### Computed gap between filled and empty levels and defect formation energy for point defects in crystals that contain selenium

Below are the gap between filled and empty levels and defect formation energy for 11 point defects in crystals that contain selenium. I computed every value with PBE+D3(BJ) in VASP.

\begin{tabular}{lrrrr}
\hline
crystal & crystal structure & defect & gap between filled and empty levels (eV) & defect formation energy (eV) \\
\hline
W4MoSe5S5 & Cm & Se-on-S antisite (site 4 of 5), cell of 30 atoms & 0.85 & 0.580 \\
WMoSe2S2 & P3m1 & W-on-Mo antisite, cell of 24 atoms & 0.74 & 0.262 \\
WSeS & P-6m2 & S-on-Se antisite (site 1 of 2), cell of 36 atoms & 0.64 & -0.627 \\
Ga4TeSe2S & P3m1 & Te-on-S antisite, cell of 32 atoms & 0.48 & 0.721 \\
Ga4Se3S & P3m1 & Se vacancy (site 3 of 3), −2.4\% biaxial strain in the (0001) plane, cell of 31 atoms & 0.43 & 2.469 \\
Mo2TeSe2S & P3m1 & Se vacancy (site 1 of 2), +1.6\% biaxial strain in the (0001) plane, cell of 23 atoms & 0.04 & 3.298 \\
TiSnSeS3 & P3m1 & S vacancy (site 1 of 3), cell of 23 atoms & 0.00 & 2.443 \\
Sb2Te2Se & P1 & Se-on-Sb antisite (site 1 of 4), cell of 30 atoms & 0.00 & 1.146 \\
W3MoTe4Se4 & Cm & W vacancy (next to 5 Se and 1 Te), cell of 23 atoms & 0.00 & 4.093 \\
Ga4Te3Se & P3m1 & Li interstitial, +2.25\% biaxial strain in the (0001) plane, cell of 33 atoms & 0.00 & -0.545 \\
ZrHfSe3S & P3m1 & Hf interstitial, +0.75\% biaxial strain in the (0001) plane, cell of 25 atoms & 0.00 & -1.701 \\
\hline
\end{tabular}

The W vacancy in W3MoTe4Se4 has the highest defect formation energy in the table (4.093 eV), and the Hf interstitial in ZrHfSe3S has the lowest defect formation energy (-1.701 eV). The gap between filled and empty levels does not follow the defect formation energy in any obvious way here. For the Se vacancy in Ga4Se3S and the S vacancy in TiSnSeS3 the defect formation energy is almost the same (2.469 eV, 2.443 eV). The gap between filled and empty levels is not: 0.43 eV for the Se vacancy in Ga4Se3S, 0.00 eV for the S vacancy in TiSnSeS3. The defects here are neutral. Their energies refer to exchanging atoms with the pure elements.